Computed formation energy, longitudinal speed of sound and Debye temperature of crystals of four elements

This table gives computed formation energy, longitudinal speed of sound and Debye temperature for 9 crystals of four elements. The calculations used SevenNet-0 as implemented in SevenNet.

```
crystal	structure	formation energy (eV/atom)	longitudinal speed of sound (km/s)	elastic Debye temperature (K)
TiSnPb2O6	Amm2	-1.8845	3.779	277
TiRu2GeO8	Immm	-1.6104	7.267	520
Si3Ge2SnN8	Pm	-0.5201	7.786	570
AlAuTeSe	R3m	-0.3770	3.044	138
NiAgPd4Sn2	Pmmm	-0.3426	4.094	226
GaAuTeSe	R3m	-0.2992	2.862	124
Be6BiAsP2	Fmm2	-0.0758	5.123	324
CdSiSbN	P3m1	0.0545	3.647	178
Ge3SnPb3C	Cm	0.5632	2.812	112
```

A higher longitudinal speed of sound usually goes with a higher Debye temperature in this set. The trend does not hold for NiAgPd4Sn2 and TiSnPb2O6. NiAgPd4Sn2 has a longitudinal speed of sound of 4.094 km/s, which is higher than the 3.779 km/s of TiSnPb2O6. Its Debye temperature of 226 K is still lower than the 277 K of TiSnPb2O6. The Debye temperature spans from 112 K for Ge3SnPb3C to 570 K for Si3Ge2SnN8. We separate the 3 crystals that contain germanium from the rest. Their mean Debye temperature is 401 K, against 211 K for the others. The results say nothing about whether all of these crystals can be made. Several may exist only on paper.